Calculated work function and density of states near the Fermi level of single layers

The table lists the work function and density of states near the Fermi level of 7 single layers, calculated with PBEsol+SOC in GPAW. The crystal structures were relaxed beforehand with PBEsol.

| crystal | work function (eV) | DOS within 0.2 eV of the Fermi level (states/eV per atom) |
|---|---|---|
| TiTaTe2S2 | 4.7 | 0.6 |
| TaMoTe2S2 | 4.5 | 0.6 |
| ZrTaTe2S2 | 4.8 | 0.6 |
| HfTaTe2S2 | 4.7 | 0.5 |
| HfNbSe4 | 5.0 | 0.4 |
| HfTaSe4 | 4.9 | 0.4 |
| TaSnTe2S2 | 4.9 | 0.3 |

The work function is largest for HfNbSe4, at 5.0 eV, and smallest for TaMoTe2S2, at 4.5 eV. Crystals with a larger work function generally have a lower density of states near the Fermi level, though not without exception.

ZrTaTe2S2 and HfTaTe2S2 run against this trend. The work function of ZrTaTe2S2 is larger (4.8 eV versus 4.7 eV), while its density of states near the Fermi level is higher (0.6 states/eV per atom versus 0.5 states/eV per atom). Averaged over the 3 crystals that contain hafnium, the work function is 4.9 eV, compared with 4.7 eV for the others.